Bulk modulus, Debye temperature and Poisson's ratio of crystals that contain iron

This table gives calculated bulk modulus, Debye temperature and Poisson's ratio for 13 crystals that contain iron. All values come from CHGNet 0.3.0 calculations that we run in the chgnet package.

```
crystal,structure,bulk modulus (GPa),elastic Debye temperature (K),Poisson's ratio
Fe3Ge,Cu3Au type,105.40,230.6,0.4086
Fe3Sn,Cu3Au type,107.19,261.8,0.3719
CaFeBrO2,C2/m,48.45,268.9,0.3425
FeSbO3,R3c,67.31,285.1,0.3454
VFe,CsCl type,219.53,295.7,0.4357
FeF2,rutile,67.14,303.8,0.3760
Li4Mn3FeAs4O16,Pm,57.15,335.5,0.3364
LaFe2BiO6,R3,89.97,338.1,0.3028
Li4MnFe3As4O16,Pm,61.90,343.2,0.3403
Sc2FeRuO6,R3,125.05,389.5,0.3752
Ba2NbFeO6,Amm2,118.12,413.5,0.2976
Ba2TaFeO6,P4/mmm,126.15,414.7,0.2784
MgFe2O4,spinel,109.44,472.9,0.3276
```

Of all the crystals here, VFe shows the highest Poisson's ratio, at 0.4357, while Ba2TaFeO6 shows the lowest Poisson's ratio, at 0.2784. Crystals with a higher Poisson's ratio tend to have a lower Debye temperature. Compared with Fe3Sn, VFe goes against the trend. It has a higher Poisson's ratio, 0.4357 instead of 0.3719, and still its Debye temperature of 295.7 K is higher than the 261.8 K of Fe3Sn. The same happens with FeF2 and CaFeBrO2. FeF2 has the higher Poisson's ratio, at 0.3760 compared with 0.3425 for CaFeBrO2, but its Debye temperature is higher, at 303.8 K against 268.9 K. Fe3Sn and Sc2FeRuO6 have nearly the same Poisson's ratio (0.3719 and 0.3752), but their Debye temperatures differ clearly (261.8 K and 389.5 K). If we split the table, the 9 crystals that contain oxygen reach a mean Poisson's ratio of 0.3274, and the rest reach 0.3981.